**Computed minimum optical phonon frequency, Poisson's ratio and mean nearest-neighbour distance across crystals of two elements**

I run rev-vdW-DF2 calculations in Quantum ESPRESSO for 9 crystals of two elements, and the table shows the resulting minimum optical phonon frequency, Poisson's ratio and mean nearest-neighbour distance.

\begin{tabular}{lrrr}
\hline
crystal & min. optical phonon at Γ (cm⁻¹) & Poisson's ratio & mean nearest-neighbour distance (Å) \\
\hline
AlN (P-6m2) & -256.78 & 0.2991 & 1.823 \\
TiSe5 (Cmcm) & 24.70 & 0.2976 & 2.519 \\
SnO (P4/nmm) & 109.95 & 0.2504 & 2.245 \\
PdO2 (CdI2 type) & 480.18 & 0.2368 & 2.034 \\
ZrS2 (CdI2 type) & 152.48 & 0.2176 & 2.566 \\
WS2 (P6\_3/mmc) & 26.07 & 0.2082 & 2.417 \\
WSe2 (P6\_3/mmc) & 22.24 & 0.2016 & 2.544 \\
WTe2 (P6\_3/mmc) & 22.64 & 0.1831 & 2.737 \\
BN (wurtzite) & 470.37 & 0.1181 & 1.565 \\
\hline
\end{tabular}

The Poisson's ratio is highest for AlN, at 0.2991, and lowest for BN, at 0.1181. Between the Poisson's ratio and the mean nearest-neighbour distance, this table shows no clear relation.

Take WS2 0.2082, WSe2 0.2016, WTe2 0.1831: one element moves down its group, and each step lowers the Poisson's ratio. AlN has a mean nearest-neighbour distance of 1.823 Å and TiSe5 one of 2.519 Å, although their Poisson's ratio is almost the same (0.2991 and 0.2976).

A negative phonon frequency in this table stands for an imaginary frequency. It indicates that the structure does not remain stable in this form.